**Volume per atom, formation energy and density of crystals that contain silicon**

Listed below are 6 crystals that contain silicon with their volume per atom, formation energy and density, as obtained from PBE calculations in VASP 6.6.1.

```
crystal             volume per atom (Å³)  formation energy (eV/atom)  density (g/cm³)
Y2Ru2SiGe (Pmn2_1)                  18.5                       -0.76            7.207
Si3GeO8 (P312)                      16.7                       -2.50            2.366
TaNbSi2 (Amm2)                      16.1                       -0.32            8.522
Ni2SiGe (P2_1)                      12.4                       -0.27            7.275
Ni7RuSi4 (P-3m1)                    11.3                       -0.50            7.645
ZrNbSiO6 (P3m1)                     10.0                       -2.40            5.688
```

The highest formation energy in the table is found for Ni2SiGe (-0.27 eV/atom), the lowest for Si3GeO8 (-2.50 eV/atom). For most crystals in the table, a higher formation energy is accompanied by a higher density. One deviation is found for Ni2SiGe and TaNbSi2. The formation energy is -0.27 eV/atom for Ni2SiGe and -0.32 eV/atom for TaNbSi2, while the density is 7.275 g/cm³ and 8.522 g/cm³, so the density of Ni2SiGe is lower despite its higher formation energy.